# Substitution energy, density of states near the Fermi level and distance to the site's neighbours across point defects in crystals that contain scandium

The substitution energy, density of states near the Fermi level and distance to the site's neighbours of 11 point defects in crystals that contain scandium were calculated with r2SCAN in the unnamed code and are gathered in the table that follows.

```
crystal    crystal structure                      defect  substitution energy (eV)  DOS within 0.4 eV of the Fermi level (states/eV per atom)  mean distance to neighbours (Å)
ScTaC2                  R-3m   S-doped, cell of 28 atoms                     -1.10                                                        0.1                            2.453
ScAl               CsCl type  Pd-doped, cell of 32 atoms                     -0.68                                                        0.5                            2.893
ScOs2               P6_3/mmc  Hf-doped, cell of 36 atoms                      0.04                                                        0.8                            3.075
ScAgGe                 P-62m  Al-doped, cell of 54 atoms                      0.27                                                        0.2                            2.720
ScB2                  P6/mmm  Lu-doped, cell of 54 atoms                      0.53                                                        0.3                            2.554
Sc5Ge3              P6_3/mcm  Ti-doped, cell of 32 atoms                      0.56                                                        0.6                            2.817
ScGaInSb3               I4mm  Hg-doped, cell of 30 atoms                      0.60                                                        0.4                            3.040
MgSc               CsCl type  Li-doped, cell of 32 atoms                      0.61                                                        1.0                            3.074
Mg2Sc6O                Fm-3m  Li-doped, cell of 36 atoms                      0.86                                                        1.0                            3.206
Sc7P3                 P6_3mc   W-doped, cell of 40 atoms                      1.00                                                        0.8                            2.620
Y4ScAs5                 I4/m  Ti-doped, cell of 40 atoms                      1.70                                                        0.2                            2.742
```

There is a broad tendency for the distance to the site's neighbours to follow the density of states near the Fermi level, so that a higher density of states near the Fermi level mostly comes with a larger distance to the site's neighbours. Among the crystals that break the pattern are W-doped Sc7P3 and Hg-doped ScGaInSb3, where a higher density of states near the Fermi level for W-doped Sc7P3 (0.8 states/eV per atom against 0.4 states/eV per atom) goes with a smaller distance to the site's neighbours (2.620 Å against 3.040 Å).

The energies listed are for neutral defects, with atoms exchanged against the pure elements.